Maximum gap near the Fermi level and substitution energy across point defects in crystals that contain tungsten

For 14 point defects in crystals that contain tungsten I calculated the maximum gap near the Fermi level and substitution energy with PBE+D3(BJ), using GPAW 26.7.0, and collected the results below.

```
crystal	crystal structure	defect	max. gap near the Fermi level (eV)	substitution energy (eV)
WSe2	P6_3/mmc	As-doped, +4.5% biaxial strain in the (0001) plane, cell of 24 atoms	0.23	1.39
W4TeSe7	P3m1	I-doped, cell of 48 atoms	0.29	1.80
WMo3Se7S	P3m1	I-doped, cell of 36 atoms	0.38	1.37
WS2	P6_3/mmc	As-doped, +2.4% biaxial strain in the (0001) plane, cell of 24 atoms	0.39	2.02
W2Se3S	P3m1	P-doped, cell of 24 atoms	0.41	1.63
WMo3S8	Pmm2	Sb-doped, cell of 24 atoms	0.43	5.56
W3MoSe2S6	Pm	Br-doped, cell of 24 atoms	0.44	1.63
WMoSe4	P-3m1	Nb-doped, cell of 36 atoms	0.48	-0.85
W4Se5S3	Cm	P-doped, cell of 24 atoms	0.52	1.77
WMoSe3S	P3m1	P-doped, −2% biaxial strain in the (0001) plane, cell of 24 atoms	0.54	1.13
W3MoSe4S4	Cm	As-doped, cell of 24 atoms	0.55	1.53
W3MoS8	Pmm2	Br-doped, cell of 24 atoms	0.56	1.94
W4TeS7	P3m1	P-doped, cell of 36 atoms	0.57	1.50
WSeS	P3m1	Mo-doped, cell of 36 atoms	0.71	-0.19
```

The substitution energy runs from -0.85 eV for Nb-doped WMoSe4 up to 5.56 eV for Sb-doped WMo3S8. Substitution energy and maximum gap near the Fermi level show no clear connection in this set of crystals. Mean substitution energy: 1.12 eV for the 10 crystals that contain selenium, 2.75 eV for all others.